For this exercise we took 10 crystals of space group Pmmm that contain arsenic and calculated their volume per atom, lattice parameter b and lattice parameter c with PBE, using GPAW 26.7.0. The results are in the table. Unlike the other columns, the mean atomic mass needed no calculation. We worked it out from the formula. It is common for PBE to give slightly larger volumes than measurement does, and so slightly lower densities.

| crystal | mean atomic mass (u) | volume per atom (Å³) | b (Å) | c (Å) |
|---|---|---|---|---|
| Ta3As5 | 115 | 17.266 | 4.5012 | 9.36 |
| ZnAlCuAs2 | 61 | 20.180 | 3.8391 | 7.08 |
| AlCuGeAs2 | 63 | 20.383 | 3.7985 | 7.32 |
| MgAlCuAs2 | 53 | 22.623 | 4.3625 | 7.01 |
| AlCuSnAs2 | 72 | 23.637 | 4.3126 | 7.35 |
| CaAlCuAs2 | 56 | 26.089 | 4.9296 | 7.06 |
| AlCuPbAs2 | 90 | 26.625 | 5.1497 | 7.16 |
| CaLiAlAs2 | 45 | 26.998 | 5.0993 | 6.65 |
| CaAlAgAs2 | 65 | 27.782 | 4.9103 | 7.19 |
| NaCaAlAs2 | 48 | 29.256 | 5.0889 | 6.51 |

The largest lattice parameter b in the table belonged to AlCuPbAs2, with 5.1497 Å, and the smallest to AlCuGeAs2, with 3.7985 Å. As a rule, a larger lattice parameter b went along with a larger volume per atom in this table. The rule was a tendency, and it had exceptions. Not all crystals followed this. Compared with AlCuGeAs2, Ta3As5 had a larger lattice parameter b, 4.5012 Å against 3.7985 Å, and still a smaller volume per atom, 17.266 Å³ against 20.383 Å³. AlCuPbAs2 was also an exception: its lattice parameter b was larger than that of CaAlAgAs2 (5.1497 Å against 4.9103 Å), yet its volume per atom was smaller (26.625 Å³ against 27.782 Å³). Averaged over the 4 crystals that contain calcium, the lattice parameter b was 5.0070 Å. Averaged over the others, it was 4.3273 Å.